### Calculated density of states near the Fermi level, surface energy and work function for films with (010) faces

The table below lists the density of states near the Fermi level, surface energy and work function of 11 films with (010) faces, calculated with PBE in VASP.

| crystal | crystal structure | film | DOS within 0.2 eV of the Fermi level (states/eV per atom) | surface energy (J/m²) | work function (eV) |
|---|---|---|---|---|---|
| W3Mo2(010) | Fmmm | 6.7 Å | 0.99 | 3.171 | 4.80 |
| VMo4(010) | Fmmm | 6.7 Å | 1.17 | 2.903 | 4.70 |
| TaNb3Ru4(010) | Cmmm | 18.0 Å | 0.88 | 2.820 | 4.37 |
| CoNiB2(010) | Pmc2_1 | 3.9 Å | 1.01 | 2.389 | 5.20 |
| ZrTiSi2(010) | Pmn2_1 | 6.8 Å | 0.58 | 2.367 | 2.70 |
| NbWSi4(010) | Cmmm | 4.0 Å | 1.06 | 2.158 | 4.43 |
| HfTiC2(010) | Pmmn | 6.8 Å | 0.18 | 1.641 | 4.15 |
| Zr2SiGe(010) | P2_1/m | 7.7 Å | 0.52 | 1.630 | 3.53 |
| MoGe2(010) | Pnma | 3.5 Å | 0.69 | 1.590 | 4.44 |
| NiPdGe(010) | Amm2 | 5.5 Å | 0.46 | 1.504 | 4.61 |
| Al3Ga(010) | C2/m | 11.7 Å | 0.40 | 0.796 | 4.19 |

The lowest density of states near the Fermi level is obtained for HfTiC2(010) (0.18 states/eV per atom) and the highest density of states near the Fermi level for VMo4(010) (1.17 states/eV per atom). A higher surface energy mostly goes together with a higher density of states near the Fermi level in this table.

Exceptions exist, such as TaNb3Ru4(010) compared with NbWSi4(010). The surface energy of TaNb3Ru4(010) (2.820 J/m²) is higher than that of NbWSi4(010) (2.158 J/m²), but its density of states near the Fermi level (0.88 states/eV per atom) is lower than 1.06 states/eV per atom. When only the 3 crystals that contain molybdenum are considered, the mean density of states near the Fermi level is 0.95 states/eV per atom. The rest average 0.64 states/eV per atom. The density of states near the Fermi level of CoNiB2(010) (1.01 states/eV per atom) and that of ZrTiSi2(010) (0.58 states/eV per atom) differ clearly, even though their surface energy is almost the same (2.389 J/m² and 2.367 J/m²).